For 9 films with (110) faces that contain sulfur, the table gives mean nearest-neighbour distance, minimum direct gap, ionisation energy and electron affinity as calculated with PBE in GPAW 26.7.0.

```
crystal        crystal structure                     film  mean nearest-neighbour distance (Å)  minimum direct gap (eV)  ionisation energy (eV)  electron affinity (eV)
BaS(110)               rock salt                    9.1 Å                                3.043                     2.26                   3.919                     1.7
SrS(110)               rock salt                    4.2 Å                                2.813                     2.66                   4.636                     2.0
Cd7Se2S5(110)                  –  15 Å, Se at the surface                                2.545                     1.23                   5.737                     4.5
CdS(110)             zinc blende                   18.8 Å                                2.531                     1.33                   5.983                     4.7
CuInS2(110)                I-42d                    7.9 Å                                2.322                     0.68                   5.115                     4.4
LiGaS2(110)                I-42d                    6.0 Å                                2.280                     2.72                   6.157                     3.5
GaCuS2(110)                I-42d                    9.5 Å                                2.279                     1.22                   5.381                     4.2
BeS(110)             zinc blende                   15.5 Å                                2.086                     3.36                   6.471                     3.7
CuBS2(110)                 I-42d                    3.6 Å                                1.928                     2.12                   5.843                     3.7
```

On the whole, the crystals with a higher ionisation energy are those with a smaller mean nearest-neighbour distance, with some exceptions. Against the trend, the mean nearest-neighbour distance of CdS(110) (2.531 Å) is larger than that of GaCuS2(110) (2.279 Å), even though the ionisation energy of CdS(110) is higher, 5.983 eV against 5.381 eV.

Cd7Se2S5(110) and CuInS2(110) also go against the tendency. The ionisation energy of Cd7Se2S5(110) is higher, 5.737 eV compared with 5.115 eV, but the mean nearest-neighbour distance of Cd7Se2S5(110) is larger, 2.545 Å compared with 2.322 Å. Looking at the ionisation energy alone, the range runs from 3.919 eV for BaS(110) to 6.471 eV for BeS(110).